## Computed formation energy and elastic constant C13 for crystals of three elements

The table lists the formation energy and elastic constant C13 of 15 crystals of three elements, which we calculate with MACE-MPA-0 in MACE 0.3.16.

| crystal | formation energy (eV/atom) | C13 (GPa) |
|---|---|---|
| Ga4InN5 (I-4) | -0.397 | 114.3 |
| Ti2ZnPt (P4/mmm) | -0.528 | 112.7 |
| TaPdSi (P-62m) | -0.568 | 187.7 |
| TaMnFe4 (P-6m2) | -0.088 | 89.1 |
| Nb4WSi (P4/mcc) | -0.130 | 156.2 |
| KCrS2 (R-3m) | -0.942 | 33.4 |
| TiTaW2 (P4mm) | -0.018 | 122.2 |
| TaNbTe8 (P422) | -0.350 | 16.6 |
| CsTi2P2 (I4/mmm) | -0.804 | 17.0 |
| NiAg2Ru (R3m) | 0.276 | 73.1 |
| TaNbC (P-3m1) | -0.577 | 171.6 |
| InCoSn2 (P-6m2) | 0.038 | 46.4 |
| HfCrC2 (R-3m) | -0.400 | 192.9 |
| Zr2WC3 (I4/mmm) | -0.537 | 153.0 |
| TiWTe8 (P422) | -0.248 | 15.6 |

The elastic constant C13 and the formation energy show no clear relation in this table.